# Iodine-doped crystals compared by change in volume per atom, density of states near the Fermi level, substitution energy and distance to the site's neighbours

Here we compare change in volume per atom, density of states near the Fermi level, substitution energy and distance to the site's neighbours for 15 iodine-doped crystals. The values come from calculations with PBE+D3(BJ), run in VASP.

| crystal | crystal structure | defect | change in volume (%) | DOS within 0.4 eV of the Fermi level (states/eV per atom) | substitution energy (eV) | mean distance to neighbours (Å) |
|---|---|---|---|---|---|---|
| Hf2Te2SeS | P3m1 | I-doped, cell of 24 atoms | 3.77 | 0.43 | 0.556 | 2.98 |
| TaMoSeS3 | P3m1 | I-doped, cell of 24 atoms | 0.37 | 0.36 | 0.694 | 2.73 |
| Sn2TeS3 | P3m1 | I-doped, cell of 24 atoms | 1.46 | 0.27 | −0.865 | 3.12 |
| HfTaSe4 | P-6m2 | I-doped, cell of 24 atoms | 1.87 | 0.54 | −0.154 | 2.92 |
| Pt2Te2SeS | P3m1 | I-doped, cell of 24 atoms | 4.49 | 0.35 | 0.694 | 2.76 |
| ZrTe2 | CdI2 type | I-doped, −0.75% biaxial strain in the (0001) plane, cell of 27 atoms | 0.63 | 0.38 | −0.460 | 2.94 |
| TaMoSe2S2 | P3m1 | I-doped, cell of 24 atoms | 3.33 | 0.26 | 0.502 | 2.81 |
| HfTiTe2Se2 | P2/m | I-doped, cell of 24 atoms | 2.76 | 0.37 | 0.185 | 2.91 |
| NbMoSe2S2 | P3m1 | I-doped, −0.8% biaxial strain in the (0001) plane, cell of 24 atoms | 0.63 | 0.35 | 0.878 | 2.73 |
| TaS2 | R-3m | I-doped, cell of 24 atoms | 4.53 | 0.48 | 1.069 | 2.86 |
| ZrSnSe4 | P2/m | I-doped, cell of 24 atoms | 3.95 | 0.21 | −0.681 | 3.04 |
| TaSe2 | P6_3/mmc | I-doped, cell of 36 atoms | 1.77 | 0.55 | 0.447 | 2.88 |
| MoSnSe4 | P-6m2 | I-doped, cell of 24 atoms | 2.20 | 0.38 | 0.522 | 2.78 |
| Ta2Se3S | P3m1 | I-doped, cell of 24 atoms | 2.58 | 0.54 | −0.048 | 2.83 |
| PtSe2 | CdI2 type | I-doped, cell of 27 atoms | 2.66 | 0.30 | 0.626 | 2.70 |

Compare change in volume per atom with density of states near the Fermi level. No clear pattern emerges in this table. Of the crystals listed, 3 contain tin. On average their density of states near the Fermi level is 0.29 states/eV per atom, against 0.41 states/eV per atom for the rest. All defects here are neutral. Energies refer to atoms exchanged with the pure elements.